The following table collects the minimum optical phonon frequency and formation energy for 13 crystals of space group P3m1. Every entry comes from a calculation with PET-OMat-S in UPET.

```
crystal    min. optical phonon at Γ (cm⁻¹)  formation energy (eV/atom)
Fe2PdPt                                -69                     -0.0296
Co10NiAg                                32                      0.0955
MnNiPt                                  75                     -0.0766
NiPtSi3                                -30                     -0.2698
Cd2HgTe2S                               22                     -0.3769
Ga5SbP6                                 14                     -0.2492
Ga3InAsN3                               59                     -0.1132
HfWC                                   119                     -0.4460
In3Ag5Au4                               22                     -0.1143
FeCoPt                                  69                     -0.0223
ZrSi5Ge6                               -27                      0.1031
Zn3CdS4                                 44                     -0.7530
Ni4Cu5Sn3                               44                     -0.0761
```

Reading down the formation energy column, ZrSi5Ge6 has the highest value at 0.1031 eV/atom, and Zn3CdS4 has the lowest at -0.7530 eV/atom. Comparing minimum optical phonon frequency with formation energy, we find no clear relation between the two in this table.

Before going on, check the phonon frequencies for negative values. A negative value here means the frequency is imaginary, and that in turn means the structure is not stable in this form.